Here we turn to 7 crystals of space group P4mm that contain platinum. Their density of states near the Fermi level, density, Fermi velocity and mean nearest-neighbour distance, as listed in the table, come from calculations with PBE performed in CP2K.

| crystal | DOS within 0.2 eV of the Fermi level (states/eV per atom) | density (g/cm³) | mean Fermi velocity (×10⁵ m/s) | mean nearest-neighbour distance (Å) |
|---|---|---|---|---|
| Al2CuPt | 0.25 | 8.9 | 8.456 | 2.58 |
| NiPtSi2 | 0.26 | 9.6 | 5.710 | 2.38 |
| Ti2CuPt | 0.67 | 9.6 | 3.353 | 2.64 |
| AlGaPdPt | 0.39 | 11.0 | 7.659 | 2.67 |
| ScTaZnPt | 0.70 | 11.6 | 3.717 | 2.80 |
| ZrTaZnPt | 0.95 | 12.5 | 3.695 | 2.81 |
| NiPtRu2 | 1.26 | 13.9 | 3.659 | 2.63 |

Of the crystals listed, NiPtRu2 has the highest density, at 13.9 g/cm³, and Al2CuPt the lowest, at 8.9 g/cm³. Broadly speaking, density of states near the Fermi level and density move together: the crystals whose density of states near the Fermi level is higher mostly show a higher density. The tendency is not without exceptions. Thus Ti2CuPt has a higher density of states near the Fermi level than AlGaPdPt (0.67 states/eV per atom against 0.39 states/eV per atom), yet its density is lower: 9.6 g/cm³ compared with 11.0 g/cm³.

With PBE, volumes usually come out a little too large, and densities a little too low as a result.